Data memo: change in volume per atom and distance to the site's neighbours of arsenic-doped crystals

Below are calculated values of change in volume per atom and distance to the site's neighbours for 15 arsenic-doped crystals. All calculations used PET-OMat-S in UPET.

| crystal | crystal structure | defect | change in volume (%) | mean distance to neighbours (Å) |
|---|---|---|---|---|
| SnTe | rock salt | As-doped, cell of 32 atoms | −1.8 | 2.986 |
| MnPtSb | half-Heusler | As-doped, cell of 24 atoms | −1.1 | 2.629 |
| CdSe | rock salt | As-doped, cell of 54 atoms | 0.0 | 2.815 |
| ScAgGe | P-62m | As-doped, cell of 27 atoms | 0.1 | 2.840 |
| NbAl3 | I4/mmm | As-doped, cell of 36 atoms | 0.2 | 2.843 |
| Mg2Si | antifluorite | As-doped, cell of 24 atoms | 0.2 | 2.827 |
| ZnCdSe2 | P3m1 | As-doped, cell of 36 atoms | 0.2 | 2.518 |
| Ir | fcc | As-doped, cell of 36 atoms | 0.3 | 2.764 |
| LaCu2Si2 | I4/mmm | As-doped, cell of 25 atoms | 0.7 | 2.551 |
| FeSi | P2_13 | As-doped, cell of 32 atoms | 0.9 | 2.589 |
| Zn3Cd3Se2S4 | P3m1 | As-doped, cell of 36 atoms | 1.0 | 2.522 |
| ZnTe | zinc blende | As-doped, cell of 54 atoms | 1.1 | 2.836 |
| BaZrO3 | cubic perovskite | As-doped, cell of 40 atoms | 4.4 | 2.508 |
| AlN | zinc blende | As-doped, cell of 32 atoms | 5.5 | 2.266 |
| Mg2PN3 | Cmc2_1 | As-doped, cell of 36 atoms | 6.3 | 2.182 |

Most crystals with a larger distance to the site's neighbours show a smaller change in volume per atom. As-doped ZnTe departs from the tendency relative to As-doped ZnCdSe2: a larger distance to the site's neighbours (2.836 Å against 2.518 Å) with a larger change in volume per atom (1.1 % against 0.2 %). The change in volume per atom ranges from −1.8 % for As-doped SnTe to 6.3 % for As-doped Mg2PN3.